Calculated band gaps of crystals that contain nitrogen

For 10 crystals that contain nitrogen, the table gives the band gaps obtained from GLLB-SC calculations in GPAW. The crystal structures had been relaxed with PBEsol before these calculations. Unlike the other columns, the mean atomic mass comes from the formula rather than from the calculations.

```
crystal	structure	mean atomic mass (u)	band gap (eV)
YAl2Ga4InN8	Pm	40.54	2.7
Ba2C2S2IN2Cl	Pm	55.32	6.3
Sn2CN4	Aea2	43.64	3.4
BaSiN2	Cmce	48.36	5.6
Sc2AlN3	C2/c	26.49	2.0
Mg2SiSnN4	I-4	31.43	4.0
ZrHf2Si3N8	P1	46.04	4.8
MgSiN2	P3m1	20.10	3.4
ZrSi2GeSn2N8	Pm	40.68	2.9
Ge2SiN4	Cc	32.77	4.2
```

Taken over the whole table, a larger band gap is mostly found together with a higher mean atomic mass. Compare ZrSi2GeSn2N8 and Mg2SiSnN4. Although the mean atomic mass of ZrSi2GeSn2N8 is higher (40.68 u against 31.43 u), its band gap (2.9 eV) is smaller than the 4.0 eV of Mg2SiSnN4. Among these crystals, Ba2C2S2IN2Cl has the largest band gap, at 6.3 eV, while Sc2AlN3 has the smallest, at 2.0 eV.